# Calculated mean nearest-neighbour distance and density of crystals of space group R-3m

The 8 crystals of space group R-3m below are listed with their mean nearest-neighbour distance and density, computed by SevenNet-0 in SevenNet. Mean atomic mass: computed from the formula, independent of the calculations.

\begin{tabular}{lrrr}
\hline
crystal & mean nearest-neighbour distance (Å) & mean atomic mass (u) & density (g/cm³) \\
\hline
TaCo3 & 2.490 & 89.44 & 12.3 \\
Zr3HfS8 & 2.700 & 59.05 & 4.8 \\
CuW & 2.698 & 123.69 & 14.0 \\
Zn2AlGa3O8 & 1.973 & 35.35 & 5.6 \\
CdZnS2 & 2.621 & 60.48 & 5.4 \\
SrPbF4 & 2.543 & 61.80 & 5.9 \\
CaGeS2 & 2.770 & 44.21 & 3.4 \\
MnCuSe2 & 2.632 & 69.11 & 6.3 \\
\hline
\end{tabular}

The density is highest for CuW and lowest for CaGeS2, at 14.0 g/cm³ and 3.4 g/cm³ respectively. Crystals with a higher mean atomic mass tend to have a higher density.

The trend does not hold for Zr3HfS8 relative to Zn2AlGa3O8: mean atomic mass 59.05 u against 35.35 u, density 4.8 g/cm³ against 5.6 g/cm³. The crystal with the higher mean atomic mass thus has the lower density. The atoms of Zr3HfS8 take up more room than those of Zn2AlGa3O8, at 20.4 Å³ against 10.5 Å³ per atom. For this reason Zr3HfS8 is the less dense of the two, even though its atoms are heavier.